For 10 crystals of space group R3, the table gives the density, lattice parameter a and formation energy as we calculate them with PW91, using SIESTA. Calculated with PW91, volumes tend to exceed measured ones slightly, and densities fall slightly short.

| crystal | density (g/cm³) | a (Å) | formation energy (eV/atom) |
|---|---|---|---|
| AlGa3O6 | 5.632 | 5.01 | −2.165 |
| ScAlGa2O6 | 4.973 | 5.08 | −2.601 |
| Li2TiWO6 | 5.208 | 5.13 | −2.564 |
| Sc3AlO6 | 3.888 | 5.23 | −3.509 |
| NaLiTaNbO6 | 5.370 | 5.33 | −2.772 |
| TiAlBi2O6 | 8.123 | 5.58 | −2.102 |
| V3AlO6 | 2.337 | 5.86 | −2.141 |
| V3GaO6 | 2.585 | 5.91 | −1.974 |
| V3InO6 | 2.680 | 6.02 | −1.925 |
| Al4Ni3Pt | 7.607 | 6.65 | −0.756 |

Al4Ni3Pt has the largest lattice parameter a in the table, 6.65 Å, and AlGa3O6 has the smallest lattice parameter a, 5.01 Å. Sorting the rows by lattice parameter a shows that the formation energy mostly grows along with it, so a larger lattice parameter a tends to mean a higher formation energy. The tendency does not hold for Sc3AlO6 and AlGa3O6. Although Sc3AlO6 has the larger lattice parameter a of the two, 5.23 Å against 5.01 Å, its formation energy of −3.509 eV/atom is lower than the −2.165 eV/atom of AlGa3O6. The series V3AlO6 5.86 Å, V3GaO6 5.91 Å, V3InO6 6.02 Å replaces one element by the next one down the group, and each step raises the lattice parameter a. For the remaining crystals the mean lattice parameter a is 5.43 Å, while for the 3 that contain vanadium it is 5.93 Å.